**Worked example: mean nearest-neighbour distance, density of states near the Fermi level and formation energy of crystals of four elements**

In the table that follows, each of 9 crystals of four elements is listed with its mean nearest-neighbour distance, density of states near the Fermi level and formation energy, as calculated in SIESTA with LDA.

| crystal | structure | mean nearest-neighbour distance (Å) | DOS within 0.2 eV of the Fermi level (states/eV per atom) | formation energy (eV/atom) |
|---|---|---|---|---|
| TaWSiC | R3m | 2.253 | 0.703 | -0.205 |
| NiPtSiGe | Pmc2_1 | 2.326 | 0.249 | -0.480 |
| HfCoNiSi2 | Cccm | 2.330 | 0.570 | -0.857 |
| CoPd3Si3Ge | Pm | 2.357 | 0.285 | -0.564 |
| MgCuPCl | R3m | 2.366 | 0.265 | -0.753 |
| Sc2ZrAs2S2 | Pmmm | 2.571 | 0.390 | -1.521 |
| NaGaTeSe | P-6m2 | 2.624 | 0.988 | -0.192 |
| GaAgTeSe | Cm | 2.647 | 0.403 | -0.101 |
| ZrHfTe2Se2 | Pm | 2.712 | 0.209 | -1.135 |

No clear connection between the density of states near the Fermi level and the mean nearest-neighbour distance can be read from these values. Of all the crystals in the table, ZrHfTe2Se2 has the largest mean nearest-neighbour distance, 2.712 Å, and TaWSiC the smallest, 2.253 Å.